Films that contain nitrogen and their calculated ionisation energy, band gap and mean nearest-neighbour distance

Let's start with the table. It holds the ionisation energy, band gap and mean nearest-neighbour distance of 11 films that contain nitrogen, all computed with r2SCAN in VASP 6.6.1.

| crystal | crystal structure | film | ionisation energy (eV) | band gap (eV) | mean nearest-neighbour distance (Å) |
|---|---|---|---|---|---|
| YSc4N5(100) | C2/m | 13.9 Å | 3.9 | 0.6 | 2.16 |
| CdSiSbN(11-20) | P3m1 | 9.8 Å | 4.9 | 1.0 | 2.03 |
| ScGaN2(10-10) | R-3m | 5.4 Å | 3.6 | 1.2 | 1.93 |
| YSc2AlInN5(010) | Imm2 | 6.9 Å | 3.9 | 1.3 | 2.19 |
| Sc4InN5(110) | I4/mmm | 4.5 Å | 3.8 | 1.4 | 2.15 |
| Al2PN(11-20) | P3m1 | 8.6 Å | 5.2 | 1.6 | 1.97 |
| ScAlN2(11-20) | R3m | 8.2 Å | 4.3 | 2.2 | 1.91 |
| GaBN2(11-20) | P3m1 | 5.7 Å | 5.4 | 2.2 | 1.56 |
| AlGaAsN(11-20) | R3m | 3.6 Å | 5.9 | 2.5 | 1.96 |
| AlB2N3(010) | Cc | 12.1 Å | 5.5 | 3.0 | 1.51 |
| KSeCN(010) | Pbcm | 16.7 Å | 5.8 | 4.2 | 1.77 |

Roughly speaking, the crystals that have the higher ionisation energy are also the ones with the larger band gap, though there are exceptions. One pair that breaks the pattern is CdSiSbN(11-20) and Sc4InN5(110). The ionisation energy of CdSiSbN(11-20) is 4.9 eV and that of Sc4InN5(110) is 3.8 eV, yet the band gap of CdSiSbN(11-20), 1.0 eV, is smaller than the 1.4 eV of Sc4InN5(110).

If we split the table, the 5 crystals that contain scandium average 1.3 eV in band gap, and the others average 2.4 eV. Of all the crystals here, KSeCN(010) has the largest band gap, at 4.2 eV, and YSc4N5(100) has the smallest, at 0.6 eV.